Fluorine-doped crystals: substitution energy and maximum gap near the Fermi level

For 11 fluorine-doped crystals, the substitution energy and maximum gap near the Fermi level were obtained from PBEsol calculations carried out with VASP 6.6.1, and the results are collected in the following table.

```
crystal    crystal structure                     defect  substitution energy (eV)  max. gap near the Fermi level (eV)
Sr2PdO3                 Immm  F-doped, cell of 30 atoms                    -1.097                               0.219
BaSrTi2O6               I4mm  F-doped, cell of 40 atoms                    -0.650                               1.845
Cd2SeS                   R3m  F-doped, cell of 28 atoms                    -0.640                               0.408
BaTi2PbO6               I4mm  F-doped, cell of 40 atoms                    -0.363                               1.970
SiSn3O8                 Cmmm  F-doped, cell of 24 atoms                     0.336                               0.776
La5YO9                    Cm  F-doped, cell of 30 atoms                     0.774                               3.289
TiO2                      C2  F-doped, cell of 24 atoms                     0.825                               3.536
LiTaO3                  Cmcm  F-doped, cell of 30 atoms                     1.153                               3.225
ZrHfO4                    Pc  F-doped, cell of 24 atoms                     1.303                               3.775
Al3GaO6                   R3  F-doped, cell of 40 atoms                     2.723                               4.136
Al2O3                   R-3c  F-doped, cell of 40 atoms                     4.172                               5.478
```

As a rule, those crystals whose substitution energy is higher also have a maximum gap near the Fermi level that is larger. Not every pair follows the trend. F-doped Cd2SeS, whose substitution energy is higher than that of F-doped BaSrTi2O6 (-0.640 eV versus -0.650 eV), has a maximum gap near the Fermi level of 0.408 eV, which is smaller than the 1.845 eV found for F-doped BaSrTi2O6. Among the crystals in the table, F-doped Al2O3 has the largest maximum gap near the Fermi level, at 5.478 eV, while F-doped Sr2PdO3 has the smallest, at 0.219 eV.

Defect energies are for neutral defects, with atoms exchanged with the pure elements.